**Band gaps computed for a set of crystals that contain hydrogen**

Below are the calculated band gaps of 8 crystals that contain hydrogen. The calculations used MS2 as implemented in GPAW. The calculations start from structures that had previously been relaxed with PBEsol. The mean atomic mass is not a result of the calculations, but follows directly from the chemical formula.

```
crystal    structure  band gap (eV)  mean atomic mass (u)
Cs2CdPbH6      Fm-3m          0.000                  59.1
Cs2MnTlH6      Fm-3m          0.000                  53.1
BiH3       ReO3 type          0.000                  53.0
VGeH           P-6m2          0.000                  41.5
K3NaH4         Pm-3m          2.645                  18.0
KNaH2         P4/mmm          2.977                  16.0
NaH        rock salt          4.316                  12.0
NaLi2H3        P-3m1          4.363                   6.6
```

In most pairs of crystals, the one with the larger band gap has the lower mean atomic mass. Separating the table into crystals that contain sodium and those that do not gives mean band gaps of 3.575 eV for the 4 in the first group and 0.000 eV for the rest.